# Computed minimum optical phonon frequency, Poisson's ratio and Young's modulus for a set of crystals that contain cobalt

The table below lists the minimum optical phonon frequency, Poisson's ratio and Young's modulus of 11 crystals that contain cobalt, all calculated with SevenNet-0 in SevenNet 0.13.0.

| crystal | structure | min. optical phonon at Γ (cm⁻¹) | Poisson's ratio | Young's modulus (GPa) |
|---|---|---|---|---|
| Al2CoRh | Heusler | 133 | 0.3930 | 121 |
| FeCo2Ni | P4mm | 120 | 0.3264 | 181 |
| MnCoNiPt | Pmm2 | 94 | 0.3154 | 164 |
| Ti3Co3SiGe2 | P-6 | 90 | 0.3685 | 134 |
| Ti2V2Mn2FeCo | P4mm | 84 | 0.4315 | 86 |
| CoRuSiGe | Pmn2_1 | 78 | 0.3547 | 134 |
| Al5CoNi4 | P4/mmm | 74 | 0.3804 | 124 |
| Co2PdPt | Pmmm | 65 | 0.3496 | 171 |
| CoPt2RuSi4 | Pm | 61 | 0.3645 | 122 |
| Co2RhIr | R-3m | 58 | 0.3811 | 177 |
| CoW7 | C2/m | 50 | 0.4463 | 97 |

On the whole, the Young's modulus runs against the Poisson's ratio, with crystals of higher Poisson's ratio mostly showing a lower Young's modulus. Comparing Co2RhIr with CoRuSiGe shows a departure from the tendency: Co2RhIr has the higher Poisson's ratio (0.3811 versus 0.3547) but the higher Young's modulus (177 GPa versus 134 GPa). Separating the table into the 3 crystals that contain nickel and the rest gives mean values of the Poisson's ratio of 0.3407 and 0.3861 respectively. Comparing Al5CoNi4 with Co2RhIr is instructive here: their Poisson's ratio differs only slightly, 0.3804 against 0.3811, while their Young's modulus is clearly different, 124 GPa against 177 GPa. The two ends of the range in Poisson's ratio are marked by CoW7, with 0.4463, and by MnCoNiPt, with 0.3154.